We consider here 8 crystals of space group Immm that contain nitrogen, whose lattice parameter a, lattice parameter b and density of states near the Fermi level were computed with vdW-DF-cx in SIESTA 5.4.2 and are listed in the table that follows.

```
crystal	a (Å)	b (Å)	DOS within 0.2 eV of the Fermi level (states/eV per atom)
NbCr2N3	3.021	4.213	0.330
Ti2NbN3	3.024	4.292	0.422
Zr2Ti2NbN5	3.116	4.429	0.406
Hf2NbN3	3.169	4.468	0.308
Zr2NbN3	3.192	4.508	0.357
Hf3BN2	3.267	4.598	0.234
Hf3GaN2	3.224	5.051	0.286
Hf3AlN2	3.186	5.207	0.301
```

Taken as a whole, the table shows the lattice parameter b increasing with the lattice parameter a, albeit not in every case. Compare Hf3BN2 with Hf3AlN2. With 3.267 Å against 3.186 Å, Hf3BN2 has a larger lattice parameter a, yet its lattice parameter b of 4.598 Å is smaller than the 5.207 Å of Hf3AlN2.

No monotonic trend in lattice parameter a is seen in the series Hf3BN2 3.267 Å, Hf3AlN2 3.186 Å, Hf3GaN2 3.224 Å, although only one element changes, moving down its group. A mean lattice parameter a of 3.212 Å is found for the 4 crystals that contain hafnium, and one of 3.088 Å for the remaining crystals. Of the crystals in the table, Hf3BN2 has the largest lattice parameter a, at 3.267 Å, and NbCr2N3 the smallest, at 3.021 Å.